Density of states near the Fermi level, net spin moment per atom, density and degree of spin polarisation near the Fermi level calculated for crystals of space group Cmcm

Calculated values of density of states near the Fermi level, net spin moment per atom, density and degree of spin polarisation near the Fermi level are given below for 8 crystals of space group Cmcm. All were obtained with PBEsol using VASP 6.6.1.

```
crystal  DOS within 0.2 eV of the Fermi level (states/eV per atom)  net moment per atom (μB)  density (g/cm³)  degree of spin polarisation (%)
TiFeO3                                                       0.418                     0.800              5.3                            99.61
Fe2CoPt                                                      0.804                     1.845             12.5                            53.02
CoPbSeO                                                      0.587                     0.717              8.2                            50.67
TiCrB3                                                       0.477                     0.201              5.1                            41.80
CaRhO3                                                       0.470                     0.191              5.8                            33.98
Fe2Ni                                                        0.897                     1.822              8.7                            14.27
ZrVH3                                                        0.568                     0.098              5.6                            14.10
GdPd                                                         0.761                     3.592              9.9                            11.82
```

Of all entries, the density is highest for Fe2CoPt (12.5 g/cm³) and lowest for TiCrB3 (5.1 g/cm³). Crystals with a higher density tend to have a higher density of states near the Fermi level as well. An exception is formed by TiFeO3 and TiCrB3: the density of TiFeO3 (5.3 g/cm³) is higher than that of TiCrB3 (5.1 g/cm³), yet its density of states near the Fermi level (0.418 states/eV per atom) is lower than that of TiCrB3 (0.477 states/eV per atom).